The table lists the minimum direct gaps of 8 crystals that contain lead, calculated with LAK in VASP 6.6.1. The crystal structures were relaxed beforehand with HSE06. Unlike the other columns, the mean atomic mass follows directly from each formula.

| crystal | structure | mean atomic mass (u) | minimum direct gap (eV) |
|---|---|---|---|
| SnPbO3 | I4/mcm | 74.8 | 3.08 |
| SiPb6O8 | F-43m | 93.3 | 2.83 |
| Pb7Se2S5 | C2/m | 126.3 | 1.05 |
| SnPb4TeSe4 | R3m | 139.1 | 0.79 |
| MgSn2Pb2Se5 | Imm2 | 107.1 | 0.72 |
| BeHg2PbTe4 | R3m | 141.0 | 0.57 |
| ZnHg2PbTe4 | R3m | 148.0 | 0.48 |
| MgHg2PbTe4 | R3m | 142.9 | 0.44 |

SnPbO3 has the largest minimum direct gap, 3.08 eV, while MgHg2PbTe4 has the smallest, 0.44 eV. The mean atomic mass and the minimum direct gap tend to move in opposite directions: a higher mean atomic mass usually goes with a smaller minimum direct gap. Pb7Se2S5 departs from this pattern relative to MgSn2Pb2Se5. Its mean atomic mass is higher, 126.3 u against 107.1 u, while its minimum direct gap is larger, 1.05 eV against 0.72 eV. Splitting the table gives a mean minimum direct gap of 0.57 eV for the 4 crystals that contain tellurium and 1.92 eV for all others.